## Crystals of four elements, mean nearest-neighbour distance and band gap

Values for mean nearest-neighbour distance and band gap of 6 crystals of four elements come from N12-SX calculations run in VASP. Only the mean atomic mass is not a calculated value. It follows from the formula.

```
crystal      structure  mean nearest-neighbour distance (Å)  mean atomic mass (u)  band gap (eV)
KLiZnTe2         I-4m2                                 2.92                 73.32            2.4
In3AgAs2Se2      P-4m2                                 2.64                 95.01            0.5
Ca2MgPN         P4/mmm                                 2.39                 29.89            0.3
KLiHgTe2         I-4m2                                 3.05                100.37            1.4
KLiCdTe2         I-4m2                                 3.04                 82.73            2.3
Ca2MgSbN        P4/mmm                                 2.48                 48.05            0.0
```

At 3.05 Å, the mean nearest-neighbour distance of KLiHgTe2 is the largest here. The mean nearest-neighbour distance of Ca2MgPN, 2.39 Å, is the smallest. The mean nearest-neighbour distance and the mean atomic mass tend to move together: larger mean nearest-neighbour distance, higher mean atomic mass. An exception: KLiZnTe2 has a larger mean nearest-neighbour distance than In3AgAs2Se2 (2.92 Å, 2.64 Å), and still its mean atomic mass is lower (73.32 u, 95.01 u). KLiZnTe2 2.92 Å, KLiCdTe2 3.04 Å, KLiHgTe2 3.05 Å: the mean nearest-neighbour distance increases at each step down the group.